Crystals of space group R3 and their computed transverse speed of sound and elastic constant C44

We computed transverse speed of sound and elastic constant C44 with SevenNet-0+D3(BJ) in SevenNet for 12 crystals of space group R3, and the table gives the results.

| crystal | transverse speed of sound (km/s) | C44 (GPa) |
|---|---|---|
| In6BSb7 | 1.315 | 9.1 |
| Zn2SiSnO6 | 2.615 | 19.3 |
| Zn2GeSnO6 | 2.468 | 20.6 |
| MgZnSn2O6 | 3.024 | 44.5 |
| MgCdGe2O6 | 3.382 | 50.4 |
| LaY2ScO6 | 3.157 | 53.5 |
| ScGa2BiO6 | 2.959 | 57.2 |
| ScIn3O6 | 3.002 | 57.8 |
| Sc3BiO6 | 3.213 | 61.8 |
| Mg2HfSiO6 | 3.868 | 77.6 |
| Mg2ZrSiO6 | 4.379 | 77.7 |
| Mg2TiSiO6 | 4.802 | 79.2 |

Of all entries, Mg2TiSiO6 has the highest elastic constant C44, at 79.2 GPa, and In6BSb7 the lowest, at 9.1 GPa. On the whole, the elastic constant C44 follows the transverse speed of sound: a crystal with a higher transverse speed of sound usually has a higher elastic constant C44. Look at MgCdGe2O6 and ScIn3O6 to see that the rule is not strict: MgCdGe2O6 has a higher transverse speed of sound (3.382 km/s against 3.002 km/s), but a lower elastic constant C44 (50.4 GPa against 57.8 GPa). The same thing happens with MgZnSn2O6 and ScGa2BiO6. Here MgZnSn2O6 has the higher transverse speed of sound, 3.024 km/s against 2.959 km/s, yet its elastic constant C44 is lower: 44.5 GPa for MgZnSn2O6 and 57.2 GPa for ScGa2BiO6. In the series Mg2TiSiO6 79.2 GPa, Mg2ZrSiO6 77.7 GPa, Mg2HfSiO6 77.6 GPa, only one element changes, moving down its group, and the elastic constant C44 falls at every step.